**Films that contain oxygen: calculated band gap and ionisation energy**

We report the band gap and ionisation energy of 11 films that contain oxygen. Every value results from a calculation with HSE06 in the unnamed code. Before computing these values, we optimize the structures with r2SCAN.

\begin{tabular}{lrrrr}
\hline
crystal & crystal structure & film & band gap (eV) & ionisation energy (eV) \\
\hline
NbVO5(010) & Cm & 9.2 Å & 3.21 & 7.77 \\
ZrO2(101) & P4\_2/nmc & 8.8 Å & 5.31 & 7.77 \\
ZrTiO4(100) & Pmma & 7.8 Å & 3.99 & 7.67 \\
KLaTiO4(100) & P4/nmm & 3.8 Å & 4.92 & 6.20 \\
CaRu2O6(11-20) & P-31m & 10.4 Å & 0.52 & 5.49 \\
LaYO3(11-20) & P-3m1 & 3.8 Å & 3.85 & 5.09 \\
NaCoO2(11-20) & R-3m & 8.7 Å & 2.55 & 4.92 \\
La3LuO6(010) & Cm & 7.7 Å & 3.85 & 4.89 \\
Ba3IrO6(010) & C2/m & 6.0 Å & 1.99 & 4.40 \\
Mg4NiO5(100) & C2/m & 8.6 Å & 0.33 & 4.05 \\
Li2VO2F(110) & C2/m & 7.9 Å & 1.84 & 3.81 \\
\hline
\end{tabular}

A larger band gap mostly goes with a higher ionisation energy in this set. The trend does not hold for La3LuO6(010) and CaRu2O6(11-20). Although the band gap of La3LuO6(010) is larger (3.85 eV against 0.52 eV), its ionisation energy is lower (4.89 eV against 5.49 eV). The trend also fails for KLaTiO4(100) relative to NbVO5(010). For KLaTiO4(100) we obtain a band gap of 4.92 eV and an ionisation energy of 6.20 eV, and for NbVO5(010) the values are 3.21 eV and 7.77 eV. Thus KLaTiO4(100) has the larger band gap but the lower ionisation energy.